The table lists the formation energy, density of states near the Fermi level and density of 9 crystals of space group Pmm2 that contain germanium, calculated with PBE in SIESTA 5.4.2.

| crystal | formation energy (eV/atom) | DOS within 0.2 eV of the Fermi level (states/eV per atom) | density (g/cm³) |
|---|---|---|---|
| Ti3NbSi2Ge2 | -0.4110 | 0.53 | 5.668 |
| LaPt2SiGe | -1.0124 | 0.53 | 10.783 |
| Ti3MoSi2Ge2 | -0.3771 | 0.52 | 5.846 |
| Ti3WSi2Ge2 | -0.3265 | 0.51 | 7.012 |
| Ni2SiGe | -0.2802 | 0.32 | 7.171 |
| Au6GeSn | -0.0182 | 0.29 | 14.915 |
| Ag6GeSn | 0.0262 | 0.28 | 9.227 |
| Cu6GeSn | 0.0230 | 0.27 | 8.558 |
| Ge5C3 | 0.5859 | 0.09 | 5.555 |

In general, the formation energy falls as the density of states near the Fermi level rises, although not in every case. The tendency does not hold between Ag6GeSn and Cu6GeSn: the density of states near the Fermi level is 0.28 states/eV per atom for Ag6GeSn and 0.27 states/eV per atom for Cu6GeSn, but the formation energy is 0.0262 eV/atom for Ag6GeSn and 0.0230 eV/atom for Cu6GeSn, so Ag6GeSn has the higher formation energy.

With only one element exchanged down its group, the density of states near the Fermi level grows step by step: Cu6GeSn 0.27 states/eV per atom, Ag6GeSn 0.28 states/eV per atom, Au6GeSn 0.29 states/eV per atom. The 5 crystals that contain silicon have a mean density of states near the Fermi level of 0.48 states/eV per atom, the others a mean of 0.23 states/eV per atom.

PBE typically overestimates volumes slightly, and the densities are correspondingly slightly low.